## Films that contain zinc, computed ionisation energy, electron affinity and minimum direct gap

7 films that contain zinc are listed below with their ionisation energy, electron affinity and minimum direct gap. All values were calculated with PBE in SIESTA 5.4.2.

```
crystal             crystal structure                     film  ionisation energy (eV)  electron affinity (eV)  minimum direct gap (eV)
ZnSnSbAs(110)                       –   9 Å, As at the surface                    4.59                   4.357                      0.6
ZnPtAs2(11-20)                    R3m                    4.1 Å                    4.74                   4.110                      0.9
MgZnO2(100)                      Ama2                   11.5 Å                    5.40                   3.498                      1.9
MgZn3CdGeO6(10-10)                  –  10 Å, Ge at the surface                    5.48                   4.026                      1.5
MgZn3Cd2O6(10-10)                   –  10 Å, Cd at the surface                    5.52                   4.313                      1.2
CdZnS2(11-20)                     R3m                    9.9 Å                    5.90                   3.859                      2.0
MgZn4S5(11-20)                    R3m                    5.8 Å                    6.04                   3.039                      3.0
```

In most cases, the ionisation energy is higher where the minimum direct gap is larger. Compare MgZnO2(100) and MgZn3Cd2O6(10-10): minimum direct gap 1.9 eV against 1.2 eV, ionisation energy 5.40 eV against 5.52 eV. Despite the larger minimum direct gap, MgZnO2(100) has the lower ionisation energy. Mean ionisation energy: 5.61 eV for the 4 crystals that contain magnesium, 5.08 eV for the rest. Range of the ionisation energy: from 4.59 eV for ZnSnSbAs(110) to 6.04 eV for MgZn4S5(11-20).